## Lattice parameter c, volume per atom and lattice parameter b of crystals of space group Fmmm that contain boron

Calculations with MACE-MPA-0 in MACE were carried out for 8 crystals of space group Fmmm that contain boron, and the resulting lattice parameter c, volume per atom and lattice parameter b are collected in the table. The column with the mean atomic mass is derived from the formula, not from the calculated results.

| crystal | c (Å) | volume per atom (Å³) | b (Å) | mean atomic mass (u) |
|---|---|---|---|---|
| TiReB | 8.0194 | 11.9 | 7.710 | 81.63 |
| TaReB | 7.9844 | 12.4 | 7.797 | 125.99 |
| FeNiB | 7.0961 | 8.9 | 7.060 | 41.78 |
| CoNiB | 6.9654 | 8.7 | 6.989 | 42.81 |
| FeCoB | 7.1183 | 8.9 | 7.036 | 41.86 |
| FePtB | 7.6709 | 10.8 | 7.231 | 87.25 |
| MnFeB | 7.1566 | 8.7 | 6.987 | 40.53 |
| NbReB | 8.1259 | 12.4 | 7.778 | 96.64 |

A mean volume per atom of 12.2 Å³ is obtained for the 3 crystals that contain rhenium, compared with 9.2 Å³ for the others. Where a crystal has a larger lattice parameter b than another, its volume per atom is in most cases larger as well.